Crystals of space group P-4m2 and their band gaps

Below you will find 20 crystals of space group P-4m2. Their band gaps were computed with B3LYP in PySCF. All structures used here were first relaxed with PBEsol. The mean atomic mass does not come out of the calculations but follows from the chemical formula.

| crystal | mean atomic mass (u) | band gap (eV) |
|---|---|---|
| HgCdTe2 | 142.1 | 0.873 |
| HgCdSe2 | 117.7 | 0.792 |
| InAlSb2 | 96.3 | 1.635 |
| CdHgS2 | 94.3 | 1.431 |
| Zn2TeSe | 84.3 | 2.255 |
| Ga2SbAs | 84.0 | 0.892 |
| In2AsP | 83.9 | 1.094 |
| GaInAs2 | 83.6 | 0.821 |
| Ga2AsP | 61.3 | 2.210 |
| GaInN2 | 53.1 | 1.695 |
| ScInN2 | 46.9 | 2.726 |
| B2SbP | 43.6 | 1.927 |
| Al2AsP | 40.0 | 2.759 |
| GaAlP2 | 39.7 | 3.009 |
| InBN2 | 38.4 | 2.456 |
| NbGaO4 | 37.8 | 3.949 |
| GaBP2 | 35.6 | 1.683 |
| ScNbO4 | 33.6 | 3.551 |
| GeSiC2 | 31.2 | 3.168 |
| TiSiC2 | 25.0 | 1.985 |

NbGaO4 comes out on top in band gap, at 3.949 eV, while HgCdSe2 sits at the bottom with 0.792 eV. Crystals with a larger band gap tend to have a lower mean atomic mass, though not in every case. Compare ScInN2 with GaBP2: ScInN2 has a larger band gap (2.726 eV versus 1.683 eV), and still its mean atomic mass of 46.9 u is higher than the 35.6 u of GaBP2. Likewise, GaAlP2 and TiSiC2 do not follow the pattern. Although the band gap of GaAlP2 (3.009 eV) is larger than that of TiSiC2 (1.985 eV), the mean atomic mass of GaAlP2 (39.7 u) is higher than that of TiSiC2 (25.0 u). Replacing one element by the next heavier member of its group lowers the band gap at each step: Al2AsP 2.759 eV, Ga2AsP 2.210 eV, In2AsP 1.094 eV. Averaged over the 3 crystals that contain cadmium, the band gap is 1.032 eV, compared with 2.224 eV for the rest.